## Calculated formation energy and band gap for crystals of space group Cm

Here you find calculated formation energy and band gap for 14 crystals of space group Cm. The method is PBE, and the program is Quantum ESPRESSO. The mean atomic mass is not a calculated result. It follows from the formula.

```
crystal	formation energy (eV/atom)	band gap (eV)	mean atomic mass (u)
Sc4Al2InN7	-1.31	0.99	32
Si4GeSnC4	0.20	0.00	35
Al2GaP3	-0.56	1.67	36
MnFeNi	0.05	0.00	56
Ga3As2N	-0.16	0.00	62
Ga5Sb2PN2	-0.04	0.00	65
FeRuBi2O6	-0.97	0.00	67
AlGaIn2As2P2	-0.32	0.58	67
Ga2In2SbP3	-0.22	0.00	73
AlGaIn4As6	-0.28	0.00	84
GaInBSb3	0.21	0.00	93
Cd2TeS	-0.51	0.41	96
Li2Pd7Pt7	-0.22	0.00	133
Ta2WMo2	-0.09	0.00	148
```

Crystals with a higher formation energy tend to have a smaller band gap. Compare AlGaIn2As2P2 (formation energy −0.32 eV/atom, band gap 0.58 eV) with FeRuBi2O6 (formation energy −0.97 eV/atom, band gap 0.00 eV). AlGaIn2As2P2 has the higher formation energy, yet the larger band gap. Sc4Al2InN7 has the lowest formation energy of all entries. GaInBSb3 has the highest formation energy. Of the crystals listed, 4 contain aluminium. Their formation energy averages −0.62 eV/atom, against −0.17 eV/atom for the others.